Table of distance to the site's neighbours and substitution energy: tantalum-doped crystals

The distance to the site's neighbours and substitution energy of 15 tantalum-doped crystals were computed in MACE at the MACE-MPA-0 level and are listed here.

```
crystal,crystal structure,defect,mean distance to neighbours (Å),substitution energy (eV)
HfV2,cubic Laves,"Ta-doped, cell of 24 atoms",2.597,-0.3
InP,zinc blende,"Ta-doped, cell of 32 atoms",2.446,0.9
ZrPd7As2,I4/mmm,"Ta-doped, cell of 50 atoms",2.811,1.5
SrGa2H2,P-3m1,"Ta-doped, cell of 40 atoms",2.090,4.7
Hf2CO,R-3m,"Ta-doped, cell of 28 atoms",2.282,1.4
InSb,zinc blende,"Ta-doped, cell of 32 atoms",2.716,2.3
ScRu,CsCl type,"Ta-doped, cell of 32 atoms",2.705,-1.0
HfTiO4,P2_12_12,"Ta-doped, cell of 24 atoms",2.016,1.6
TiSiO4,Cmmm,"Ta-doped, cell of 24 atoms",1.977,0.3
WB4,Immm,"Ta-doped, +1.5% biaxial strain in the (001) plane, cell of 30 atoms",2.310,0.2
ZrHfO4,P-4m2,"Ta-doped, cell of 24 atoms",1.921,2.1
Nb2C,CdI2 type,"Ta-doped, cell of 27 atoms",2.177,-0.2
Ti3AlC,Pm-3m,"Ta-doped, cell of 40 atoms",2.120,0.4
TiAu2,I4/mmm,"Ta-doped, cell of 27 atoms",2.856,1.3
ScCu,CsCl type,"Ta-doped, cell of 32 atoms",2.738,1.2
```

Sorting by the distance to the site's neighbours leaves the substitution energy without a clear pattern. Ta-doped InSb and Ta-doped ScRu match closely in distance to the site's neighbours (2.716 Å, 2.705 Å) yet not in substitution energy (2.3 eV, −1.0 eV).

The defects carry no charge, and the energies assume exchange of atoms with the pure elements.